## Crystals that contain zinc: formation energy and maximum atomic spin moment

Using PBEsol in GPAW, we calculated the formation energy and maximum atomic spin moment of 7 crystals that contain zinc, and the results are listed below. Mean atomic mass needs no calculation of the crystal. It is fixed by the formula.

\begin{tabular}{lrrrr}
\hline
crystal & structure & formation energy (eV/atom) & max. spin moment of an atom (μB) & mean atomic mass (u) \\
\hline
NbZn2Fe & P4/mmm & -0.01 & 2.41 & 69.9 \\
Zn4Fe3 & C2/m & 0.05 & 2.23 & 61.3 \\
Mn2Zn3Ni & P4/mmm & -0.02 & 2.70 & 60.8 \\
Mn2ZnCu & P4/mmm & 0.16 & 3.12 & 59.7 \\
ZnCoSeO & P3m1 & -0.38 & 2.28 & 54.8 \\
ZnCoO2 & P3m1 & -0.99 & 2.45 & 39.1 \\
ZnCuSi2O6 & Cm & -1.81 & 0.49 & 28.1 \\
\hline
\end{tabular}

Crystals with a higher mean atomic mass tend to have a higher formation energy as well, though there are exceptions. Exceptions exist. Take NbZn2Fe: its mean atomic mass, 69.9 u, is higher than that of Mn2ZnCu, 59.7 u. Yet its formation energy, -0.01 eV/atom, is lower than that of Mn2ZnCu, 0.16 eV/atom. The 3 crystals that contain oxygen have a mean formation energy of -1.06 eV/atom. The rest average 0.04 eV/atom.